Defect formation energy and gap between filled and empty levels of point defects in crystals that contain selenium: calculated values

We calculated the defect formation energy and gap between filled and empty levels of 12 point defects in crystals that contain selenium with PBEsol, using VASP, and collected the results in the table below.

```
crystal,crystal structure,defect,defect formation energy (eV),gap between filled and empty levels (eV)
Cd2HgSe3,P3m1,"Cd-on-Hg antisite, cell of 24 atoms",-0.716,0.000
ZrHf2Se3S3,–,"S-on-Se antisite (next to 1 Hf and 2 Zr), sheet, cell of 27 atoms",-0.390,0.643
BiSbTe2Se,–,"Te-on-Se antisite (next to 3 Sb), sheet, cell of 20 atoms",0.176,0.671
InCuSe2,I-42d,"Cu vacancy, cell of 31 atoms",0.450,0.000
Al2TeSe,–,"Te vacancy, sheet, cell of 35 atoms",1.866,1.123
ZrHfTe2Se2,P2/m,"Te vacancy, cell of 23 atoms",2.251,0.000
Ge6TeSe2S3,P3m1,"Se vacancy (site 1 of 2), cell of 35 atoms",2.441,0.000
CdHg3Se4,P-42m,"Cd vacancy, −0.5% biaxial strain in the (001) plane, cell of 31 atoms",2.623,0.000
Mg5ZnCdSe7,Imm2,"Se vacancy (site 2 of 7), cell of 27 atoms",2.630,0.814
TlBiTeSe,R3m,"Bi vacancy, cell of 27 atoms",2.636,0.000
Cd5HgSe3S3,P3m1,"S vacancy (site 3 of 3), cell of 35 atoms",2.693,0.562
Ga6Te2Se3S,–,"Se vacancy (site 2 of 2), sheet, cell of 35 atoms",2.910,0.740
```

The highest defect formation energy in the table was found for the Se vacancy in Ga6Te2Se3S, at 2.910 eV, and the lowest for the Cd-on-Hg antisite in Cd2HgSe3, at −0.716 eV. The values gave no indication of a clear link between the gap between filled and empty levels and the defect formation energy. Neutral defects were assumed throughout. Atoms added or removed were exchanged with the pure elements when computing defect energies.